Crystals of space group R-3m: formation energy and Fermi velocity

The formation energy and Fermi velocity of 9 crystals of space group R-3m were obtained from PBE+D3(BJ) calculations run in VASP, and the results are tabulated here.

| crystal | formation energy (eV/atom) | mean Fermi velocity (×10⁵ m/s) |
|---|---|---|
| BiTe | −0.097 | 11.91 |
| PdTe | −0.281 | 7.78 |
| TaTe2 | −0.306 | 5.02 |
| CuCl2 | −0.498 | 1.45 |
| Ba2N | −0.539 | 2.77 |
| Sr2N | −0.633 | 4.44 |
| NbSe2 | −0.819 | 4.74 |
| ZrBr | −1.178 | 1.95 |
| HfCl | −1.356 | 2.59 |

Of the crystals in the table, BiTe had the highest formation energy, at −0.097 eV/atom, and HfCl the lowest, at −1.356 eV/atom. Crystals with a higher Fermi velocity mostly had a higher formation energy as well.

The tendency did not hold for NbSe2 and CuCl2. NbSe2 had a Fermi velocity of 4.74 ×10⁵ m/s and a formation energy of −0.819 eV/atom, while CuCl2 had 1.45 ×10⁵ m/s and −0.498 eV/atom, so the higher Fermi velocity came with the lower formation energy. Of the crystals in the table, 3 contain tellurium. Their formation energy averaged −0.228 eV/atom, whereas the others averaged −0.837 eV/atom.